Listed in the table are the minimum direct gap, ionisation energy and electron affinity of 10 sheets that contain selenium, computed with LDA using the Quantum ESPRESSO code. The structures themselves come from an earlier relaxation with r2SCAN+D3(BJ), not from the method used for the properties.

```
crystal             form  minimum direct gap (eV)  ionisation energy (eV)  electron affinity (eV)
MoTeSe          4 layers                      1.2                   5.128                     4.7
WSe2            2 layers                      1.5                   5.265                     3.9
AlSe        single layer                      2.4                   5.287                     3.8
MoSe2           2 layers                      1.4                   5.367                     4.2
ZrSe3           2 layers                      0.5                   5.493                     5.2
Mo2TeSe2S       2 layers                      1.3                   5.505                     4.3
Hf2TiSe3S3  single layer                      0.2                   5.839                     5.7
BiSbSe3     single layer                      1.0                   5.855                     5.3
Zr2Se3S     single layer                      0.6                   5.943                     5.5
ZrSn3Se8        2 layers                      0.2                   6.247                     6.0
```

A larger electron affinity and a higher ionisation energy tend to go together in these crystals, even if not every crystal fits the pattern. MoTeSe and AlSe are an example that does not fit. Although the electron affinity of MoTeSe is larger (4.7 eV, versus 3.8 eV for AlSe), its ionisation energy is lower (5.128 eV, versus 5.287 eV). The ionisation energy is highest for ZrSn3Se8 (6.247 eV) and lowest for MoTeSe (5.128 eV).